Below are 9 crystals of four elements. Their formation energy, density and volume per atom were calculated with PBEsol. The program was VASP. The mean atomic mass was not calculated. It is taken from the formula.

\begin{tabular}{lrrrr}
\hline
crystal & formation energy (eV/atom) & density (g/cm³) & volume per atom (Å³) & mean atomic mass (u) \\
\hline
BeHg2Te2Se (I-4m2) & -0.1889 & 7.29 & 28.262 & 124.06 \\
Ga6As3P2N (P3m1) & -0.2272 & 5.01 & 19.863 & 59.92 \\
Sc5HfFeSb2 (Amm2) & -0.5627 & 6.23 & 20.820 & 78.07 \\
Al6Co2Ni3Cu (Pmm2) & -0.5858 & 6.12 & 11.747 & 43.28 \\
HfTa2NbC4 (Pmm2) & -0.7729 & 12.58 & 11.244 & 85.17 \\
ZrHf2W2N5 (Imm2) & -1.2387 & 13.56 & 10.848 & 88.59 \\
Hf3Nb2C2N3 (Imm2) & -1.3702 & 11.58 & 11.286 & 78.73 \\
Sr4GeTe4Se (R3m) & -1.3959 & 5.10 & 32.941 & 101.25 \\
Sr2MnTeO6 (I4/m) & -2.1273 & 5.87 & 12.828 & 45.38 \\
\hline
\end{tabular}

Compare the density with the volume per atom. Where the density is higher, the volume per atom tends to be smaller. Not every pair follows the trend. For BeHg2Te2Se, the density is 7.29 g/cm³ and the volume per atom is 28.262 Å³. For Sr2MnTeO6, they are 5.87 g/cm³ and 12.828 Å³. So BeHg2Te2Se has the higher density but the larger volume per atom. Compare BeHg2Te2Se with Sr2MnTeO6. BeHg2Te2Se has more volume per atom. But its mean atomic mass is 124.06 u, while that of Sr2MnTeO6 is 45.38 u. Because density is mass over volume, the heavier atoms make BeHg2Te2Se the denser crystal. The volume per atom ranges from 10.848 Å³ for ZrHf2W2N5 to 32.941 Å³ for Sr4GeTe4Se. Compare Sc5HfFeSb2 with Al6Co2Ni3Cu. The density is almost equal, 6.23 g/cm³ against 6.12 g/cm³. The volume per atom is not, 20.820 Å³ against 11.747 Å³.